## Table of density, volume per atom, band gap and effective electron mass for crystals of 5 elements

The values of density, volume per atom, band gap and effective electron mass in this table are calculated, not measured. They come from PBE runs in VASP for 10 crystals of 5 elements.

| crystal | structure | density (g/cm³) | volume per atom (Å³) | band gap (eV) | electron mass (mₑ) |
|---|---|---|---|---|---|
| CsAgH4SO5 | Cm | 3.274 | 15.08 | 3.1 | 1.053 |
| SiGe3C2S2O2 | P1 | 3.458 | 17.58 | 1.8 | 0.437 |
| Cs2SnPbI5Cl | Pmmm | 4.243 | 49.38 | 1.0 | 0.156 |
| Al2GaIn3As4P2 | C2 | 4.522 | 25.39 | 0.5 | 0.048 |
| Al3GaIn2P2N4 | P1 | 4.548 | 15.16 | 1.4 | 0.157 |
| MgSc4HfIn2O12 | C2 | 4.595 | 14.53 | 2.7 | 0.512 |
| ZrHfSi2Ge2N8 | Pm | 5.146 | 13.44 | 2.0 | 0.383 |
| BaLiScTeO6 | F-43m | 5.520 | 12.42 | 1.5 | 1.203 |
| Sc2AlGa3In2O12 | R3 | 5.620 | 11.05 | 2.8 | 0.299 |
| Mg2ZnCd2Hg3Te8 | Cm | 5.799 | 35.10 | 0.4 | 0.042 |

The band gap and the effective electron mass tend to rise together. Some crystals do not follow this. Compare Sc2AlGa3In2O12 with BaLiScTeO6. The band gap of Sc2AlGa3In2O12 is larger, at 2.8 eV versus 1.5 eV. Its effective electron mass, at 0.299 mₑ versus 1.203 mₑ, is smaller all the same. The mean band gap is 2.4 eV for the 5 crystals that contain oxygen. It is 1.1 eV for the remaining ones. The band gap is largest for CsAgH4SO5, with 3.1 eV. It is smallest for Mg2ZnCd2Hg3Te8, with 0.4 eV.

PBE tends to give band gaps below the measured values. Not every crystal here is known to be makeable. Some of them exist only as calculations.